**Table of ionisation energy, surface energy, minimum direct gap and electron affinity for films that contain tantalum**

12 films that contain tantalum were calculated with r2SCAN in the unnamed code. The table gives their ionisation energy, surface energy, minimum direct gap and electron affinity.

| crystal | crystal structure | film | ionisation energy (eV) | surface energy (J/m²) | minimum direct gap (eV) | electron affinity (eV) |
|---|---|---|---|---|---|---|
| MgTaNbO6(100) | P-42_1m | 9.5 Å | 8.298 | 1.149 | 3.302 | 5.00 |
| TaVO5(010) | P2_1/m | 5.6 Å | 7.238 | 0.610 | 2.606 | 4.80 |
| Li2TaSbO6(11-20) | R-3 | 10.4 Å | 7.449 | 1.515 | 3.003 | 4.45 |
| TaGaO4(010) | P2/c | 16.7 Å | 7.893 | 1.509 | 3.832 | 4.06 |
| LaTaSi2O8(100) | I-4m2 | 10.3 Å | 7.165 | 0.534 | 3.500 | 3.75 |
| LiTaO3(11-20) | R3c | 7.7 Å | 7.324 | 1.540 | 3.606 | 3.72 |
| Li2TaNbO6(11-20) | R-3 | 10.3 Å | 7.306 | 1.154 | 3.679 | 3.63 |
| YTaO4(100) | P2_1 | 10.2 Å | 7.019 | 1.267 | 3.499 | 3.52 |
| LuTaO4(010) | Pc | 15.1 Å | 7.640 | 1.093 | 4.201 | 3.47 |
| ScTaO4(110) | P2/c | 11.0 Å | 6.740 | 1.613 | 3.806 | 2.93 |
| TaAlO4(010) | Pbcn | 5.6 Å | 7.842 | 0.994 | 5.118 | 2.79 |
| Sr2TaGaO6(100) | I4/m | 11.1 Å | 6.103 | 1.434 | 3.794 | 2.33 |

Ionisation energy and surface energy look unrelated across these entries. The surface energy is highest for ScTaO4(110) at 1.613 J/m² and lowest for LaTaSi2O8(100) at 0.534 J/m². TaVO5(010) and LiTaO3(11-20) have nearly the same ionisation energy, 7.238 eV and 7.324 eV, but clearly different surface energies, 0.610 J/m² and 1.540 J/m².